Calculated Poisson's ratio, formation energy, transverse speed of sound and longitudinal speed of sound of crystals of space group Pmmm

14 crystals of space group Pmmm listed. Their Poisson's ratio, formation energy, transverse speed of sound and longitudinal speed of sound were calculated with SevenNet-l3i5, run in SevenNet 0.13.0.

| crystal | Poisson's ratio | formation energy (eV/atom) | transverse speed of sound (km/s) | longitudinal speed of sound (km/s) |
|---|---|---|---|---|
| CoNi2Pt | 0.345 | -0.018 | 2.50 | 5.14 |
| MnCoNiPd | 0.298 | -0.019 | 2.67 | 4.97 |
| NiPd2Pt2Ge | 0.432 | -0.120 | 1.36 | 3.93 |
| CoNiIrW | 0.342 | -0.121 | 2.48 | 5.06 |
| FeCoNiPt | 0.325 | -0.135 | 2.54 | 4.98 |
| InCuAgPt | 0.400 | -0.173 | 1.50 | 3.67 |
| GaCuAgPt | 0.402 | -0.240 | 1.58 | 3.90 |
| Ti2TaNbAl12 | 0.369 | -0.407 | 2.81 | 6.16 |
| Pd2Pt2GeSn | 0.407 | -0.411 | 1.42 | 3.57 |
| Al8Co3Ir5 | 0.336 | -0.849 | 2.69 | 5.42 |
| SiGePb2O8 | 0.290 | -1.309 | 3.10 | 5.70 |
| HfSiGeSnO8 | 0.296 | -2.167 | 3.88 | 7.21 |
| Hf2SiGeO8 | 0.281 | -2.704 | 3.95 | 7.15 |
| BaSrHfTiO6 | 0.254 | -3.229 | 3.78 | 6.59 |

Most crystals here follow one pattern. The higher the transverse speed of sound, the lower the formation energy. A few break it. MnCoNiPd and Pd2Pt2GeSn go against this. Transverse speed of sound: 2.67 km/s for MnCoNiPd, 1.42 km/s for Pd2Pt2GeSn. Formation energy: -0.019 eV/atom for MnCoNiPd, -0.411 eV/atom for Pd2Pt2GeSn. So MnCoNiPd has the higher transverse speed of sound but the higher formation energy. Mean formation energy for the 3 crystals that contain hafnium: -2.700 eV/atom. For the rest: -0.346 eV/atom. Largest value of formation energy is for CoNi2Pt (-0.018 eV/atom). Smallest is for BaSrHfTiO6 (-3.229 eV/atom).